Listed below are the maximum zone-centre phonon frequency without LO shift, shear modulus, Poisson's ratio and volume per atom of 16 crystals that contain yttrium. All values were obtained from calculations with PET-OMat-S in UPET.

```
crystal	structure	max. phonon at Γ, no LO shift (cm⁻¹)	shear modulus (GPa)	Poisson's ratio	volume per atom (Å³)
Na3CaYTe4	P-43m	216.7	6.16	0.3910	38.9
LiYTe2	R-3m	219.8	19.08	0.2513	28.8
Y2MgS4	P-6m2	426.3	8.69	0.4207	28.3
Y4Se3	R-3m	209.5	31.62	0.2916	25.9
ErYZnCd	F-43m	132.2	27.57	0.2879	24.4
LuYMgAl	F-43m	235.0	34.01	0.2399	24.1
GdYGe2	Amm2	191.6	46.93	0.2187	23.5
YHfNbAl	Pmm2	267.4	13.37	0.4230	21.7
YAl2	cubic Laves	382.7	61.52	0.1786	20.4
YHfFe4	F-43m	298.9	52.12	0.2580	14.8
YFeBi2O6	R3	601.3	34.20	0.3337	14.5
Y6ScInN8	C2/m	557.2	105.77	0.2243	14.1
Y5Al3N8	C2/m	683.5	75.84	0.2146	13.0
YZnFeO4	R3m	626.7	56.69	0.3259	12.9
Y3Sc2GaN6	P3m1	594.2	80.96	0.2933	12.8
YSc2InN4	P1	586.1	110.77	0.2296	12.7
```

Of the crystals listed, Na3CaYTe4 has the largest volume per atom, at 38.9 Å³, and YSc2InN4 the smallest, at 12.7 Å³. Crystals with a higher shear modulus mostly have a smaller volume per atom. Y4Se3 and YHfNbAl run against this tendency. Although Y4Se3 has the higher shear modulus (31.62 GPa, compared with 13.37 GPa for YHfNbAl), its volume per atom of 25.9 Å³ is larger than the 21.7 Å³ of YHfNbAl. Another deviation is observed for YAl2 relative to YFeBi2O6. The shear modulus of YAl2 is higher (61.52 GPa versus 34.20 GPa), whereas the volume per atom of YAl2, at 20.4 Å³, is larger than that of YFeBi2O6, at 14.5 Å³. A mean volume per atom of 13.2 Å³ is found for the 4 crystals that contain nitrogen, compared with 23.2 Å³ for the rest. Calculations of this kind do not show whether all of these crystals can be made, and some of them exist only on paper.